# Young's modulus, lattice parameter a, longitudinal speed of sound and Poisson's ratio across crystals of space group P31m

Below you'll find Young's modulus, lattice parameter a, longitudinal speed of sound and Poisson's ratio for 12 crystals of space group P31m. These are calculated values. I used tblite 0.8.0 with GFN1-xTB.

\begin{tabular}{lrrrr}
\hline
crystal & Young's modulus (GPa) & a (Å) & longitudinal speed of sound (km/s) & Poisson's ratio \\
\hline
Cu6BrCl5 & 34 & 6.78 & 4.2 & 0.401 \\
Si6GeSn5 & 66 & 7.30 & 4.9 & 0.347 \\
ScIn5N6 & 73 & 6.00 & 4.2 & 0.347 \\
Al6SbAs3P2 & 78 & 6.83 & 5.5 & 0.314 \\
Al6As3P2N & 82 & 6.61 & 5.9 & 0.307 \\
AlGa2In3P6 & 83 & 7.02 & 5.3 & 0.305 \\
Si2GeSn & 84 & 7.13 & 5.4 & 0.318 \\
Ga5InAs3P3 & 84 & 6.98 & 4.9 & 0.285 \\
Al5GaAs3P3 & 86 & 6.82 & 5.8 & 0.288 \\
B6As2PN3 & 345 & 5.17 & 9.8 & 0.236 \\
B6As5N & 354 & 5.53 & 8.4 & 0.174 \\
B6AsN5 & 612 & 4.69 & 12.7 & 0.173 \\
\hline
\end{tabular}

- Of all these crystals, Cu6BrCl5 has the highest Poisson's ratio and B6AsN5 the lowest. The values are 0.401 and 0.173.
- If you sort by Poisson's ratio, the Young's modulus mostly drops as you go. A higher Poisson's ratio tends to mean a lower Young's modulus.
- It doesn't hold for every pair. Si2GeSn has a Poisson's ratio of 0.318 and Al6As3P2N one of 0.307. Still, the Young's modulus of Si2GeSn (84 GPa) is higher than that of Al6As3P2N (82 GPa).
- A similar Poisson's ratio doesn't mean a similar Young's modulus. B6As5N has 0.174 and B6AsN5 has 0.173, yet their Young's moduli are 354 GPa and 612 GPa.
- The mean Poisson's ratio is 0.194 for the 3 crystals that contain boron. For all others it is 0.324.